## Maximum atomic spin moment and density of crystals that contain vanadium

For 12 crystals that contain vanadium, the maximum atomic spin moment and density were calculated with PBE using VASP 6.6.1, and the results are given below.

\begin{tabular}{lrrr}
\hline
crystal & structure & max. spin moment of an atom (μB) & density (g/cm³) \\
\hline
NbV2FeO8 & C2/m & 3.3 & 4.941 \\
TaVO4 & Cmc2\_1 & 1.9 & 6.731 \\
HfV2WO8 & Pmmm & 1.7 & 7.264 \\
NbV2WO8 & P2/m & 1.6 & 6.362 \\
VGe3 & Pm-3n & 1.6 & 6.741 \\
YScV2O6 & P-3m1 & 1.5 & 4.591 \\
Ca3VPO7 & I4mm & 1.4 & 3.831 \\
V4Ni4Si3Pb & P-43m & 1.3 & 6.840 \\
TiVCoSi2 & I-4m2 & 1.2 & 5.000 \\
Hf3VO8 & Amm2 & 1.0 & 9.091 \\
VS2 & Pnnm & 0.2 & 3.645 \\
YV6Sn6 & P6/mmm & 0.0 & 7.554 \\
\hline
\end{tabular}

Of all entries, the maximum atomic spin moment of NbV2FeO8 was largest (3.3 μB), and that of YV6Sn6 was smallest (0.0 μB). In these results, density and maximum atomic spin moment did not appear to be related in any clear way. The 7 crystals that contain oxygen had a mean maximum atomic spin moment of 1.8 μB, the others one of 0.9 μB.